Here are 14 crystals that contain strontium, with their density, formation energy and mean nearest-neighbour distance as calculated with PBE using VASP.

```
crystal	structure	density (g/cm³)	formation energy (eV/atom)	mean nearest-neighbour distance (Å)
SrAgSeCl	P4/nmm	5.2	-1.414	2.87
Sr2ScTaO6	Amm2	6.0	-3.147	2.13
SrCaC2O6	Pmc2_1	3.2	-2.305	1.54
Ba2Sr2Zr3HfO12	P-1	6.2	-3.331	2.23
SrCu4TeC	R3m	6.7	0.173	2.38
BaSrZrRuO6	Cm	6.2	-2.442	2.17
SrAl2PbO6	R32	6.7	-2.279	2.00
BaSrScNbO6	P4/nmm	5.4	-3.075	2.17
SrCePdO4	I4mm	6.5	-2.133	2.10
Ba2Sr2Si5Sn3	Cm	4.5	-0.362	2.78
SrAg4Au	P-6m2	8.9	-0.281	2.93
BaSrZrTiO6	Pmm2	5.5	-3.202	2.13
SrZrTiSnO6	F-43m	5.5	-2.751	2.16
SrGeTeSe6	P312	4.7	-0.291	2.64
```

Set side by side, the formation energies and densities in the table do not follow each other in any obvious way. SrCaC2O6 and SrAl2PbO6 have nearly the same formation energy, -2.305 eV/atom and -2.279 eV/atom, but clearly different densities: 3.2 g/cm³ and 6.7 g/cm³. Looking at density alone, SrAg4Au leads with 8.9 g/cm³, and SrCaC2O6 trails with 3.2 g/cm³.